# Data set: crystals that contain molybdenum and their mean nearest-neighbour distance and density

Below are 14 crystals that contain molybdenum. Their mean nearest-neighbour distance and density were computed at the SevenNet-0 level with SevenNet.

| crystal | mean nearest-neighbour distance (Å) | density (g/cm³) |
|---|---|---|
| Ti3Co2Mo (Fmm2) | 2.51 | 6.8 |
| W2Mo5N7 (P-6m2) | 2.18 | 10.9 |
| Co5Ir3Mo8 (Fmm2) | 2.62 | 12.3 |
| MoC (rock salt) | 2.19 | 8.5 |
| TiTaCo9Mo (P4mm) | 2.53 | 10.0 |
| ReW2Mo (Ama2) | 2.59 | 16.8 |
| ZrHfW3Mo (R3m) | 2.85 | 13.7 |
| HfMoP2 (Imm2) | 2.51 | 8.6 |
| RhIr2Mo (P3m1) | 2.73 | 16.4 |
| NbIr6Mo (P-6m2) | 2.72 | 18.6 |
| HfTiMoN3 (Imm2) | 2.15 | 9.6 |
| MoP2 (C2/m) | 2.40 | 6.0 |
| TiNb2Co8Mo (P3m1) | 2.47 | 8.9 |
| HfMo2 (cubic Laves) | 2.84 | 11.3 |

A tendency appears when we sort by the density. As the density becomes higher, the mean nearest-neighbour distance mostly becomes larger. An example against the trend is W2Mo5N7 compared with Ti3Co2Mo. With 10.9 g/cm³ against 6.8 g/cm³, W2Mo5N7 has the higher density. Its mean nearest-neighbour distance, however, is smaller: 2.18 Å against 2.51 Å. We find the same kind of exception for ReW2Mo and HfMo2. Here ReW2Mo has the higher density, 16.8 g/cm³ compared with 11.3 g/cm³. Its mean nearest-neighbour distance should then follow the tendency. Instead, the mean nearest-neighbour distance of ReW2Mo is smaller, at 2.59 Å compared with 2.84 Å for HfMo2. The mean nearest-neighbour distance ranges from 2.15 Å for HfTiMoN3 to 2.85 Å for ZrHfW3Mo. So ZrHfW3Mo has the largest value, and HfTiMoN3 has the smallest.